For this exercise I calculated the effective electron mass and band gap of 11 crystals that contain aluminium with mBJ, running VASP 6.6.1, and collected the results in the table below. I took crystal structures that had already been relaxed with PBEsol. The mean atomic mass column is taken from the formula, not from the calculations.

| crystal | mean atomic mass (u) | electron mass (mₑ) | band gap (eV) |
|---|---|---|---|
| AlGa2BAs4 (Pm) | 60 | 0.17 | 0.9 |
| Al2InN3 (P3m1) | 35 | 0.28 | 2.0 |
| ScAlIn2N4 (P2/m) | 45 | 0.22 | 2.0 |
| Al3Ga4As7 (C2) | 63 | 0.12 | 2.0 |
| AlIn3O6 (R3) | 47 | 0.31 | 3.6 |
| AlGaCdS4 (I-4) | 48 | 0.32 | 3.7 |
| AlInO3 (R32) | 38 | 0.35 | 4.3 |
| LaScAl2O6 (Imm2) | 33 | 4.48 | 4.8 |
| Al7GaN8 (Cm) | 23 | 0.33 | 5.0 |
| ScAl2InO6 (Cm) | 31 | 0.51 | 5.3 |
| AlF3 (R-3c) | 21 | 0.63 | 11.3 |

No crystal in the table has a band gap above that of AlF3 (11.3 eV) or below that of AlGa2BAs4 (0.9 eV). Crystals with a larger effective electron mass mostly have a larger band gap as well. Not every pair fits. The band gap of LaScAl2O6 is smaller than that of ScAl2InO6 (4.8 eV against 5.3 eV), although the effective electron mass of LaScAl2O6 is larger (4.48 mₑ against 0.51 mₑ).